What follows is a table of volume per atom, longitudinal speed of sound and Young's modulus for 7 crystals that contain tungsten, computed with PBEsol in VASP.

\begin{tabular}{lrrr}
\hline
crystal & volume per atom (Å³) & longitudinal speed of sound (km/s) & Young's modulus (GPa) \\
\hline
NbAl6W (Cmmm) & 15.226 & 6.8 & 238 \\
WMo3 (Fm-3m) & 15.438 & 6.1 & 350 \\
W3Si (Pm-3n) & 14.742 & 5.5 & 385 \\
NbW3 (Fm-3m) & 16.058 & 5.3 & 340 \\
IrW7 (Pm-3) & 15.646 & 5.2 & 396 \\
TaW (Cmmm) & 16.523 & 4.5 & 222 \\
RbKWCl6 (F-43m) & 25.852 & 2.7 & 21 \\
\hline
\end{tabular}

The longitudinal speed of sound and the volume per atom mostly move in opposite directions here, with a higher longitudinal speed of sound usually meaning a smaller volume per atom. The tendency does not hold for NbAl6W and W3Si. Although NbAl6W has a higher longitudinal speed of sound (6.8 km/s against 5.5 km/s), its volume per atom (15.226 Å³) is larger than that of W3Si (14.742 Å³).